## The formation energy and density of crystals that contain indium

For 9 crystals that contain indium, the formation energy and density were calculated with PET-MAD-S 1.6+D3(BJ), using UPET 0.3.1, and are collected in the table below.

| crystal | structure | formation energy (eV/atom) | density (g/cm³) |
|---|---|---|---|
| Sc4InN5 | I4/mmm | -1.8407 | 5.308 |
| ScInN2 | C2/m | -1.1494 | 6.611 |
| Sc2GaInB2N6 | C2 | -0.8594 | 4.805 |
| GaInSeS | Cm | -0.7168 | 4.841 |
| InAgS2 | Pna2_1 | -0.6177 | 4.917 |
| GaInAs2 | Amm2 | -0.3879 | 5.524 |
| GaInHgTe4 | Ama2 | -0.3587 | 6.346 |
| AlGaInSb3 | Imm2 | -0.2008 | 5.223 |
| Ga3InSb4 | P-43m | -0.1974 | 5.628 |

With 6.611 g/cm³, the density of ScInN2 is the highest in the table. The density of Sc2GaInB2N6, 4.805 g/cm³, is the lowest. No clear connection between the formation energy and the density can be read from this table.